**Crystals that contain oxygen: band gap and formation energy**

This table contains 6 crystals that contain oxygen. Their band gap and formation energy were not taken from experiment but calculated with PBEsol in SIESTA. Unlike the other columns, the mean atomic mass is determined by the composition alone and does not come from the calculations.

```
crystal,band gap (eV),formation energy (eV/atom),mean atomic mass (u)
Ca2ZrRuO6 (Fm-3m),0.00,-2.634,36.84
HfSiO4 (Fmmm),4.59,-3.011,45.10
HfWO5 (Pmn2_1),0.80,-2.800,63.19
Ti2WSiO8 (Pm),0.00,-2.852,36.30
SrCaScReO6 (F-43m),0.00,-2.825,45.49
Al2O3 (I4/mmm),4.31,-2.970,20.39
```

In general, a higher formation energy goes with a smaller band gap in this table, although the relation does not hold for every pair. An exception to this tendency is HfWO5: its formation energy is higher than that of Ti2WSiO8 (-2.800 eV/atom against -2.852 eV/atom), yet its band gap is larger (0.80 eV against 0.00 eV).